**Lattice parameter a, density and band gap of crystals of space group I4mm that contain lead**

For 6 crystals of space group I4mm that contain lead, the lattice parameter a, density and band gap given here were calculated with PBEsol, using CP2K 2026.2.

```
crystal	a (Å)	density (g/cm³)	band gap (eV)
CeCuPbO4	3.8917	7.8	0.000
CdHgSn2PbS5	4.0789	6.5	0.000
HfTiPb2O6	5.6825	9.3	2.156
ZrTiPb2O6	5.7035	8.0	2.115
LaIrPb3	4.9872	11.3	0.000
TiSnPb2O6	5.7018	8.5	2.287
```

Separating the 3 crystals that contain titanium from the others gives mean band gap values of 2.186 eV and 0.000 eV respectively. Crystals with a larger band gap tend, on the whole, to have a larger lattice parameter a as well. One departure from this pattern concerns HfTiPb2O6 and ZrTiPb2O6. The band gap of HfTiPb2O6 is larger (2.156 eV against 2.115 eV), while its lattice parameter a is smaller (5.6825 Å against 5.7035 Å).